# Table of maximum atomic spin moment and change in volume per atom for point defects in crystals that contain silver

Values of maximum atomic spin moment and change in volume per atom are given for 11 point defects in crystals that contain silver. All were calculated with PBE in Quantum ESPRESSO.

| crystal | crystal structure | defect | max. spin moment of an atom (μB) | change in volume (%) |
|---|---|---|---|---|
| Ni4CuAgSn2 | R-3m | 25% Mn | 3.5 | 3.91 |
| Ag | fcc | 6.25% Fe | 3.1 | −1.33 |
| CrAgSeS | R3m | P-doped, cell of 28 atoms | 2.7 | −1.50 |
| CrAgO2 | R-3m | Pb-doped, cell of 28 atoms | 2.3 | 2.13 |
| Na2CuAgO4 | P-1 | N-doped, cell of 24 atoms | 0.6 | 0.73 |
| NaScAg2As2 | P-62m | Zr-doped, cell of 36 atoms | 0.2 | 0.06 |
| YAgO2 | P6_3/mmc | Hg-doped, +1.2% biaxial strain in the (0001) plane, cell of 32 atoms | 0.2 | 1.13 |
| K2AgBi | Cmcm | 25% Ge | 0.2 | −2.51 |
| NaAgN2O4 | Cm | 25% C | 0.1 | 4.56 |
| CuAgBr2 | R3m | Hg-doped, cell of 28 atoms | 0.1 | 0.77 |
| AlAgO2 | R-3m | Mg-doped, cell of 28 atoms | 0.1 | 1.08 |

The change in volume per atom is largest for NaAgN2O4 with 25% C (4.56 %) and smallest for K2AgBi with 25% Ge (−2.51 %). A relation between change in volume per atom and maximum atomic spin moment cannot be made out from these values. Splitting the table into the 5 crystals that contain oxygen and the rest gives a mean change in volume per atom of 1.93 % for the first group and −0.10 % for the second.